Calculated defect formation energy and maximum shift of a host atom of indium interstitials

For 11 indium interstitials, the defect formation energy and maximum shift of a host atom come from calculations with PET-OMat-S+D3(BJ) in UPET. The table collects them.

```
crystal,crystal structure,defect,defect formation energy (eV),max. shift of a host atom (Å)
GaIn3Se2S2,P3m1,"In interstitial, cell of 33 atoms",1.0,2.522
GaInSeS,P3m1,"In interstitial, cell of 33 atoms",1.1,0.469
In4TeSe2S,R3m,"In interstitial, cell of 33 atoms",1.1,0.546
In2SeS,R3m,"In interstitial, cell of 29 atoms",1.6,0.458
Ga3InSe4,P3m1,"In interstitial, −1% biaxial strain in the (0001) plane, cell of 33 atoms",1.6,0.467
Al3In2Sb5,R3m,"In interstitial, cell of 31 atoms",1.8,0.220
In5SbAsP3,R3m,"In interstitial, cell of 31 atoms",1.9,0.242
InAs,zinc blende,"In interstitial, cell of 33 atoms",2.1,0.265
GaIn5P6,P3m1,"In interstitial, cell of 37 atoms",2.2,2.700
ScInSi2O7,C2,"In interstitial, cell of 34 atoms",4.1,0.653
GaIn3N4,R3m,"In interstitial, cell of 33 atoms",5.5,2.682
```

Across these crystals, the maximum shift of a host atom says little about the defect formation energy. The highest defect formation energy belongs to the In interstitial in GaIn3N4, at 5.5 eV. The lowest belongs to the In interstitial in GaIn3Se2S2, at 1.0 eV. The defect energies are for neutral defects. Atoms are exchanged with the pure elements.